Maximum shift of a host atom, outward shift of the neighbours and defect formation energy for point defects in crystals that contain nickel

For 11 point defects in crystals that contain nickel, the table shows maximum shift of a host atom, outward shift of the neighbours and defect formation energy. These are results of MACE-MPA-0 calculations run in MACE 0.3.16.

```
crystal      crystal structure                                                      defect  max. shift of a host atom (Å)  mean outward shift of neighbours (Å)  defect formation energy (eV)
NiSi2                 fluorite                         Si-on-Ni antisite, cell of 24 atoms                            0.1                                  0.07                          3.47
Ti3CoNi4Si4                 Pm                  Ni vacancy (site 4 of 4), cell of 23 atoms                            0.1                                 -0.01                          2.25
CaNi2P2                 I4/mmm                         Ca-on-Ni antisite, cell of 25 atoms                            0.3                                  0.25                          2.17
Co3Ni3As4P2                 Cm  Co-on-P antisite (next to 3 Co and 2 Ni), cell of 24 atoms                            0.3                                  0.17                          1.85
Al3NiRu                   I4mm                         Al-on-Ni antisite, cell of 25 atoms                            0.2                                  0.03                          1.59
CoNiSi4                   R-3m                         Ni-on-Co antisite, cell of 24 atoms                            0.0                                  0.03                          0.44
NiPtTe2                  P-3m1                         Pt-on-Ni antisite, cell of 36 atoms                            0.1                                  0.07                          0.07
FeNiB                     Ima2                         Ni-on-Fe antisite, cell of 24 atoms                            0.0                                  0.00                         -0.02
Al3NiCuPt               I4/mmm           Pt-on-Ni antisite (site 2 of 2), cell of 24 atoms                            0.2                                  0.08                         -0.50
Al5NiCu                    R3m                         Ni-on-Cu antisite, cell of 28 atoms                            0.1                                 -0.02                         -0.57
Ni3Si               Cu3Au type                         Si-on-Ni antisite, cell of 32 atoms                            0.1                                  0.00                         -0.68
```

At the top of the range in outward shift of the neighbours stands the Ca-on-Ni antisite in CaNi2P2, with 0.25 Å. At the bottom stands the Ni-on-Cu antisite in Al5NiCu, with -0.02 Å. Crystals with a larger outward shift of the neighbours mostly have a larger maximum shift of a host atom as well. Not every pair follows the tendency. The Ni-on-Co antisite in CoNiSi4 has a larger outward shift of the neighbours than the Ni vacancy in Ti3CoNi4Si4 (0.03 Å and -0.01 Å), but its maximum shift of a host atom is smaller (0.0 Å and 0.1 Å).

The defects are neutral. Their energies are for atoms exchanged with the pure elements.